### Computed maximum shift of a host atom and gap between filled and empty levels for a set of point defects in crystals that contain titanium

This entry collects the maximum shift of a host atom and gap between filled and empty levels of 11 point defects in crystals that contain titanium. The values are results of PBEsol calculations performed with the unnamed plane-wave code.

```
crystal     crystal structure                                               defect  max. shift of a host atom (Å)  gap between filled and empty levels (eV)
HfTi2VO8                   Pm    Hf-on-Ti antisite (site 2 of 2), cell of 24 atoms                          0.188                                     0.000
CaTiO3       cubic perovskite                  Ti-on-Ca antisite, cell of 40 atoms                          0.039                                     0.000
ZrHf2TiO8                  Pm  O vacancy (next to 1 Hf and 2 Zr), cell of 23 atoms                          0.114                                     0.039
MgTiO3                   C2/m            O vacancy (5-fold site), cell of 29 atoms                          0.098                                     0.480
ZrTiGe2O8                C222                     O interstitial, cell of 37 atoms                          0.247                                     2.762
Ti2CoNiO6                  R3           Ti vacancy (site 2 of 2), cell of 39 atoms                          0.237                                     0.231
PbTiO3                   P4mm                    Ti interstitial, cell of 31 atoms                          0.867                                     0.000
ThTi2O6                  C2/c                    Th interstitial, cell of 37 atoms                          0.494                                     0.174
TiPtGe           half-Heusler                  Ti-on-Pt antisite, cell of 48 atoms                          0.041                                     0.000
HfTiO4                   P2_1            O vacancy (site 4 of 4), cell of 23 atoms                          0.120                                     0.605
Ti2Pt2SiGe                R3m    Ge-on-Ti antisite (site 1 of 2), cell of 24 atoms                          0.039                                     0.346
```

The 3 crystals that contain germanium have a mean gap between filled and empty levels of 1.036 eV, while the remaining crystals have a mean of 0.191 eV. The values of the gap between filled and empty levels and those of the maximum shift of a host atom vary independently of one another, as far as this table shows.